The table below gives electron affinity, ionisation energy and band gap for 8 films that contain aluminium. All values were obtained from PBEsol calculations carried out in GPAW 26.7.0. Prior to these calculations, the structures were relaxed with r2SCAN.

```
crystal            crystal structure    film  electron affinity (eV)  ionisation energy (eV)  band gap (eV)
Al3Ga2P5(010)                     Cm   3.9 Å                    3.66                    5.82            2.2
AlP(11-20)                  wurtzite  15.4 Å                    3.72                    5.57            1.8
AlGa4P5(100)                    Imm2   5.8 Å                    5.08                    5.53            0.4
AlGa3As3P(010)                    Cm   4.0 Å                    3.58                    5.38            1.8
AlSb(11-20)                 wurtzite   8.7 Å                    3.83                    5.12            1.3
Al3SbPN(010)                      Cm   5.4 Å                    4.58                    4.93            0.4
AlGa2Sb2As(11-20)               P3m1   8.5 Å                    3.88                    4.70            0.8
AlIn2Sb3(010)                   Imm2  20.3 Å                    3.88                    4.48            0.6
```

Crystals with a larger band gap tend to have a smaller electron affinity, although the trend is not strict. Compared with AlGa3As3P(010), Al3Ga2P5(010) has a larger band gap (2.2 eV versus 1.8 eV) but an electron affinity that is larger (3.66 eV versus 3.58 eV), contrary to the general tendency. Taking only the 4 crystals that contain antimony, the mean band gap comes to 0.8 eV. Over all other entries it is 1.6 eV.